Exercise: Young's modulus, band gap, formation energy and volume per atom of crystals of three elements

The table lists 14 crystals of three elements together with their Young's modulus, band gap, formation energy and volume per atom. All values were calculated with PBEsol in Quantum ESPRESSO. The band gaps here come from PBEsol. Such band gaps are usually smaller than measured ones.

```
crystal,Young's modulus (GPa),band gap (eV),formation energy (eV/atom),volume per atom (Å³)
HfSi5N8 (R-3m),460.82,1.8,-1.066,9.2
Zr2VB6 (R-3m),525.38,0.0,-0.902,9.4
CuWO3 (cubic perovskite),118.17,0.0,-1.295,11.5
TaSi2C3 (I-4m2),214.96,0.0,0.077,11.6
NaInF4 (R-3m),69.39,4.2,-2.614,12.8
VCoSi (half-Heusler),287.68,0.5,-0.594,12.8
TiNiSi (half-Heusler),251.62,0.8,-0.812,14.0
Ti3PbB (Pm-3m),206.50,0.0,-0.386,15.9
Sc3Ag2Ir (P-3m1),102.87,0.0,-0.547,18.1
ZrPtSi (half-Heusler),179.59,1.4,-1.063,18.6
Hg4Te3S (P-43m),28.65,0.0,-0.114,32.3
Ba4SeS3 (Pm-3m),63.66,2.0,-2.111,32.8
Rb3AgBr4 (Pm-3m),20.28,1.4,-1.377,35.3
K8Se3S (Pm-3m),23.56,2.2,-1.084,35.4
```

Of all the crystals, Zr2VB6 has the highest Young's modulus, with 525.38 GPa. At the other end stands Rb3AgBr4, with 20.28 GPa. There is a general trend between the volume per atom and the Young's modulus. It is not strict, but a larger volume per atom mostly means a lower Young's modulus.

TiNiSi and CuWO3 run against this tendency. Although TiNiSi has the larger volume per atom (14.0 Å³, compared with 11.5 Å³ for CuWO3), its Young's modulus of 251.62 GPa is higher than the 118.17 GPa of CuWO3. Some crystals here contain sulfur, namely 3 of them. Their Young's modulus averages 38.62 GPa. The rest average 221.57 GPa.